**Calculated mean nearest-neighbour distance and Fermi velocity for crystals that contain germanium**

This table covers 7 crystals that contain germanium. The columns give mean nearest-neighbour distance and Fermi velocity, calculated with PBEsol using the unnamed plane-wave code.

<table>
<tr><th>crystal</th><th>structure</th><th>mean nearest-neighbour distance (Å)</th><th>mean Fermi velocity (×10⁵ m/s)</th></tr>
<tr><td>TiZn2Ge</td><td>P4/mmm</td><td>2.6801</td><td>6.073</td></tr>
<tr><td>La2SiGe</td><td>Amm2</td><td>2.8432</td><td>3.074</td></tr>
<tr><td>GeSn</td><td>P-3m1</td><td>2.6137</td><td>4.440</td></tr>
<tr><td>TiTaGe2</td><td>Pmmm</td><td>2.7553</td><td>3.948</td></tr>
<tr><td>TiTaGe2</td><td>R-3m</td><td>2.5669</td><td>4.086</td></tr>
<tr><td>TaGe</td><td>zinc blende</td><td>2.5021</td><td>3.832</td></tr>
<tr><td>HfRu2Ge</td><td>P4/mmm</td><td>2.6675</td><td>2.683</td></tr>
</table>

The Fermi velocity and the mean nearest-neighbour distance show no clear relation in this table. Of all entries, La2SiGe has the largest mean nearest-neighbour distance (2.8432 Å). TaGe has the smallest (2.5021 Å).